**Calculated volume per atom and band gap for crystals that contain oxygen**

The table below lists the volume per atom and band gap of 16 crystals that contain oxygen, calculated with TPSS in VASP 6.6.1.

\begin{tabular}{lrrr}
\hline
crystal & structure & volume per atom (Å³) & band gap (eV) \\
\hline
SiO2 & P6\_222 & 13.978 & 5.9 \\
CO2 & Fd-3m & 10.672 & 4.0 \\
BaCaHf2O6 & Amm2 & 14.214 & 3.8 \\
Ba2ZrHfO6 & P4/mmm & 14.768 & 3.4 \\
Mg2GeO4 & spinel & 10.169 & 3.3 \\
MgPb2TeO6 & Fm-3m & 12.725 & 2.6 \\
BaSrHfTiO6 & Pmm2 & 13.471 & 2.5 \\
HfPbO3 & cubic perovskite & 14.059 & 2.5 \\
Ba2ZrPbO6 & Fm-3m & 15.470 & 2.3 \\
ZrTi3O8 & Immm & 11.210 & 2.0 \\
SnO2 & Pbca & 13.074 & 1.2 \\
SrRuO3 & cubic perovskite & 12.461 & 0.0 \\
ZrNbPb2O6 & P4/mmm & 14.064 & 0.0 \\
SrTa2PbO6 & P4/mmm & 13.403 & 0.0 \\
BaTaPO2 & P4/mmm & 17.337 & 0.0 \\
Sr2TiNbO6 & P4/mmm & 12.735 & 0.0 \\
\hline
\end{tabular}

No clear relation between band gap and volume per atom is seen in this table. A mean band gap of 0.6 eV is obtained for the 4 crystals that contain strontium, compared with 2.6 eV for the others.